**Computed density of states at the Fermi level, volume per atom and density for crystals that contain tungsten**

The following table summarizes the density of states at the Fermi level, volume per atom and density calculated for 7 crystals that contain tungsten, where every calculation used PW91 in SIESTA. The volumes obtained with PW91 usually exceed measured values slightly, and the densities are correspondingly slightly too low.

| crystal | structure | DOS at the Fermi level (states/eV per atom) | volume per atom (Å³) | density (g/cm³) |
|---|---|---|---|---|
| TiAlW | P-6m2 | 0.45 | 16.0 | 8.937 |
| NbAlW | P-6m2 | 0.68 | 17.0 | 9.898 |
| HfAlW | P-6m2 | 0.41 | 17.9 | 12.036 |
| TaAlW | P-6m2 | 0.62 | 17.0 | 12.735 |
| AlW3 | Fm-3m | 0.87 | 15.8 | 15.157 |
| CuW3 | Fm-3m | 1.17 | 15.3 | 16.659 |
| TaW3 | Fm-3m | 0.43 | 16.6 | 18.336 |

The volume per atom is largest for HfAlW (17.9 Å³) and smallest for CuW3 (15.3 Å³). A smaller volume per atom is mostly found in crystals whose density of states at the Fermi level is higher. Not all pairs follow the trend. For NbAlW, the density of states at the Fermi level is higher than for TiAlW (0.68 states/eV per atom against 0.45 states/eV per atom), while the volume per atom of NbAlW (17.0 Å³) is larger than that of TiAlW (16.0 Å³).